### Tabulated density of states near the Fermi level and work function of films that contain aluminium

Calculations with rSCAN in GPAW provided the density of states near the Fermi level and work function of 6 films that contain aluminium, which are listed in the table below. The geometries had been optimized with PBE prior to the calculations reported here.

<table>
<tr><th>crystal</th><th>crystal structure</th><th>film</th><th>DOS within 0.2 eV of the Fermi level (states/eV per atom)</th><th>work function (eV)</th></tr>
<tr><td>Ti3AlGaSn(001)</td><td>–</td><td>14 Å, Sn at the surface</td><td>0.77</td><td>4.38</td></tr>
<tr><td>TaAl3(100)</td><td>I4/mmm</td><td>9.7 Å</td><td>0.41</td><td>4.49</td></tr>
<tr><td>Ti3Al2Ga(001)</td><td>–</td><td>14 Å, Al at the surface</td><td>0.97</td><td>4.54</td></tr>
<tr><td>Al2Pt(110)</td><td>antifluorite</td><td>16.8 Å</td><td>0.43</td><td>4.65</td></tr>
<tr><td>AlCu(11-20)</td><td>WC type</td><td>9.8 Å</td><td>0.28</td><td>4.14</td></tr>
<tr><td>Zn2Al5(001)</td><td>C2/m</td><td>8.3 Å</td><td>0.33</td><td>4.30</td></tr>
</table>

The table shows a tendency for the work function to be larger in crystals whose density of states near the Fermi level is higher. One counterexample is Ti3AlGaSn(001), whose density of states near the Fermi level of 0.77 states/eV per atom is higher than that of TaAl3(100) (0.41 states/eV per atom). Its work function of 4.38 eV is nevertheless smaller than the 4.49 eV found for TaAl3(100). Of all entries, Ti3Al2Ga(001) shows the highest density of states near the Fermi level and AlCu(11-20) the lowest, with values of 0.97 states/eV per atom and 0.28 states/eV per atom.